## Calculated volume per atom and density for crystals of four elements

We calculate the volume per atom and density of 15 crystals of four elements with LDA, running CP2K 2026.2, and collect the results in this table. The mean atomic mass column needs only the formula of each crystal, not a calculation.

| crystal | structure | volume per atom (Å³) | mean atomic mass (u) | density (g/cm³) |
|---|---|---|---|---|
| AlGa2InAs4 | Cm | 23.5 | 73 | 5.1 |
| CdHg6Te4Se3 | R3m | 31.3 | 147 | 7.8 |
| ScSbTe2Se | C2/m | 28.1 | 100 | 5.9 |
| Ga6AsP2N3 | P3m1 | 15.6 | 50 | 5.3 |
| Al3GaBiAs3 | R3m | 24.3 | 73 | 5.0 |
| Cr2AlCuTe6 | R3 | 23.4 | 96 | 6.8 |
| Y2AlGaN4 | Cmmm | 12.1 | 41 | 5.7 |
| Al2InSbP2 | P3m1 | 24.0 | 59 | 4.1 |
| LaYSc2O6 | Cm | 12.7 | 41 | 5.4 |
| AlB3Sb2N2 | P3m1 | 14.2 | 41 | 4.8 |
| Ga3BiAsP | Imm2 | 23.8 | 87 | 6.1 |
| SnPbSeS | P4/mmm | 25.1 | 109 | 7.2 |
| AlGaInSb3 | Cm | 29.9 | 96 | 5.3 |
| Sn2Sb2Te3Se2 | Cm | 30.1 | 114 | 6.3 |
| Zn5HgTeSe5 | P3m1 | 23.7 | 87 | 6.1 |

The density ranges from 4.1 g/cm³ for Al2InSbP2 to 7.8 g/cm³ for CdHg6Te4Se3. In most cases, a crystal whose density is higher also has a higher mean atomic mass. Y2AlGaN4 and Al3GaBiAs3 run against this tendency: Y2AlGaN4 has the higher density (5.7 g/cm³ against 5.0 g/cm³), yet its mean atomic mass is lower (41 u against 73 u). Although its atoms are heavier, Al3GaBiAs3 is less dense than Y2AlGaN4, because each atom takes up more room: 24.3 Å³ against 12.1 Å³.